For 11 films that contain germanium, the density of states near the Fermi level and work function were calculated with optB86b-vdW using VASP 6.6.1, and the results are given below. Geometries were taken from a prior relaxation with PBEsol.

```
crystal        crystal structure    film  DOS within 0.2 eV of the Fermi level (states/eV per atom)  work function (eV)
TiSiGe(110)                 Fdd2  10.6 Å                                                        0.5                4.42
TiGe2(010)                  Immm   5.3 Å                                                        0.7                4.43
Si2GeC(11-20)                R3m  10.1 Å                                                        0.3                4.57
Ni2SiGe(010)              Pmc2_1   5.6 Å                                                        0.6                4.58
SiGe2C(100)               Pmn2_1   9.3 Å                                                        0.3                4.65
NiGe(110)                   Pnma   5.8 Å                                                        0.5                4.65
NiPdGe2(010)              Pmn2_1   5.6 Å                                                        0.7                4.67
MnAlGe(100)               P4/nmm   7.7 Å                                                        0.7                4.71
MoGe2(100)                  Pnma  12.6 Å                                                        0.5                4.92
PtIrSiGe(010)             Pmc2_1  18.2 Å                                                        0.2                5.03
WSiGe(100)                  I4mm  11.4 Å                                                        0.5                5.05
```

Within this table, the density of states near the Fermi level does not follow the work function in any clear way. At 5.05 eV, the work function of WSiGe(100) is the largest in the table. The smallest is that of TiSiGe(110), at 4.42 eV. At nearly equal work function, 4.65 eV for SiGe2C(100) and 4.67 eV for NiPdGe2(010), the two crystals differ clearly in density of states near the Fermi level, with 0.3 states/eV per atom and 0.7 states/eV per atom.